For each of 18 crystals that contain indium, the minimum optical phonon frequency and density given in the table were obtained from MACE-MPA-0+D3(BJ) calculations carried out with MACE.

| crystal | structure | min. optical phonon at Γ (cm⁻¹) | density (g/cm³) |
|---|---|---|---|
| LaIn2AsO6 | P-3m1 | -276.84 | 6.086 |
| Al2GaInSe6 | P-6m2 | -134.70 | 4.911 |
| In4I3Cl | P3m1 | 16.71 | 4.845 |
| AlIn3Bi4 | P3m1 | 17.41 | 6.906 |
| Mg2In2Te2S3 | P-3m1 | 22.71 | 4.495 |
| InAgS2 | I-42d | 32.65 | 4.889 |
| AlGaIn2Se6 | Cm | 33.38 | 5.475 |
| Hf2In2O7 | C2/m | 35.68 | 6.907 |
| Ga3In3TeSe5 | Cm | 45.06 | 5.313 |
| GaIn3Se4 | Cm | 45.35 | 5.245 |
| Ga3In2As5 | Cm | 49.26 | 5.369 |
| LiInSn2O6 | Pmm2 | 50.43 | 5.422 |
| YSc2In2N5 | R-3m | 74.61 | 6.416 |
| ScZnInO4 | R3m | 76.87 | 5.346 |
| GaInN2 | P3m1 | 98.33 | 6.512 |
| AlInP2 | P-4m2 | 104.62 | 3.696 |
| YGaIn2O6 | R3 | 132.62 | 6.432 |
| Sc2AlInN4 | P2/m | 140.94 | 5.544 |

The density ranges from 3.696 g/cm³ for AlInP2 to 6.907 g/cm³ for Hf2In2O7. No clear relation between minimum optical phonon frequency and density is apparent in this table. The phonon frequencies are tabulated with imaginary values given as negative numbers. Any such value means that the structure, in this form, is not stable.